Bulk modulus and transverse speed of sound of crystals that contain oxygen

Listed below are 21 crystals that contain oxygen together with their bulk modulus and transverse speed of sound. These values were obtained from calculations with PBEsol performed in the unnamed plane-wave code.

```
crystal               bulk modulus (GPa)  transverse speed of sound (km/s)
BSbO4 (I4_1/amd)                   219.9                             4.552
WO3 (ReO3 type)                    247.3                             4.334
ZnAlGaO4 (Imma)                    193.8                             4.124
SrTaNO2 (I4/mcm)                   191.1                             3.948
Sc2SiGeO7 (Cm)                     147.6                             3.906
Sc2GaInO6 (R3)                     185.1                             3.774
HfVSn2O8 (Immm)                    208.5                             3.623
TiVO4 (I-4m2)                      182.5                             3.349
MgCdO2 (R-3m)                      148.4                             3.345
NiO (R-3m)                         223.1                             3.277
LaYV2O8 (I-4)                      143.8                             3.240
LuY3O6 (R3)                        150.2                             3.235
Sr3BPO3 (P6_3/mmc)                  60.0                             3.198
NbVO4 (Pmn2_1)                      92.7                             3.067
KV2O5 (Pmmn)                        43.4                             3.019
BaSr5O6 (P-62m)                     86.4                             2.835
Ca6Ge2SO (C2/m)                     50.2                             2.797
MgBi2O6 (Pmn2_1)                    91.9                             2.756
ScSbO3 (R3m)                        86.0                             2.641
Rb2PbO2 (P2_12_12_1)                19.5                             1.493
Cs2InCuO2 (C2/m)                    13.5                             1.078
```

On the whole, the bulk modulus increased with the transverse speed of sound, so that crystals with a higher transverse speed of sound mostly had a higher bulk modulus. An exception to this tendency was Sc2SiGeO7: its transverse speed of sound was higher than that of NiO (3.906 km/s against 3.277 km/s), yet its bulk modulus was lower (147.6 GPa against 223.1 GPa). Among these crystals, Cs2InCuO2 had the lowest bulk modulus (13.5 GPa) and WO3 the highest (247.3 GPa).